The bulk modulus and volume per atom of 19 crystals that contain indium appear in the table that follows. They come from calculations with MACE-MPA-0+D3(BJ), carried out in MACE 0.3.16.

\begin{tabular}{lrr}
\hline
crystal & bulk modulus (GPa) & volume per atom (Å³) \\
\hline
Y2GaInO6 (P-6m2) & 160.8 & 13.5 \\
MgZn2GaInO6 (Pm) & 139.1 & 12.1 \\
Ga3In3Sb4AsP (Cm) & 52.4 & 28.9 \\
Y2AlIn2N5 (R-3m) & 172.2 & 12.5 \\
ScAl2InN4 (Pm) & 155.3 & 12.4 \\
Ga5InAs3P3 (Pm) & 76.8 & 22.4 \\
AlGa3In2As6 (C222) & 65.2 & 24.8 \\
InBi4SbTe9 (Cm) & 36.7 & 32.9 \\
Ga2In2SbAs3 (Pm) & 57.0 & 27.2 \\
InBi2SbTe6 (Pm) & 34.6 & 32.4 \\
Mg2Zn4Ga3InO12 (Pm) & 145.2 & 11.8 \\
YSc7In4N12 (I4mm) & 187.6 & 12.0 \\
In2AsP (Ama2) & 65.6 & 27.2 \\
In2AsP (R3m) & 64.9 & 27.2 \\
Al5InAs5P (Cm) & 86.6 & 23.1 \\
Ga3InS4 (Cm) & 32.5 & 23.4 \\
In8As7P (I-42m) & 60.1 & 28.3 \\
In6SbAsP4 (Cm) & 64.7 & 27.5 \\
AlInSe2 (Cm) & 24.5 & 27.6 \\
\hline
\end{tabular}

The bulk modulus and the volume per atom broadly move in opposite directions: the crystals with a higher bulk modulus are, for the most part, those with a smaller volume per atom. Compare In8As7P with Ga3InS4: In8As7P has the higher bulk modulus, 60.1 GPa as against 32.5 GPa, and yet its volume per atom (28.3 Å³) is larger than that of Ga3InS4 (23.4 Å³). Of the crystals listed, 3 contain yttrium. Their mean bulk modulus is 173.5 GPa, against 72.6 GPa for the others. Looking down the bulk modulus column, the values run from 24.5 GPa for AlInSe2 up to 187.6 GPa for YSc7In4N12.